The 7 crystals of space group R-3m that contain sulfur in the following table are characterised by their basal-plane lattice thermal conductivity at 300 K and Poisson's ratio, each value being the result of a calculation with PET-OMAD-S in UPET.

```
crystal,basal-plane lattice thermal conductivity at 300 K (W/(m K)),Poisson's ratio
KYS2,5.57,0.231
RbScS2,4.73,0.242
RbYS2,4.67,0.245
NaInS2,3.05,0.246
KBiS2,2.40,0.245
RbLaS2,2.16,0.267
KLaS2,1.96,0.275
```

The basal-plane lattice thermal conductivity at 300 K and the Poisson's ratio tend to run in opposite directions: where the basal-plane lattice thermal conductivity at 300 K is higher, the Poisson's ratio is mostly lower. A departure from this tendency is seen for NaInS2 and KBiS2. Of the two, NaInS2 has the higher basal-plane lattice thermal conductivity at 300 K, 3.05 W/(m K) compared with 2.40 W/(m K), whereas its Poisson's ratio, 0.246, is higher than the 0.245 of KBiS2. The Poisson's ratios range from 0.231 for KYS2 up to 0.275 for KLaS2.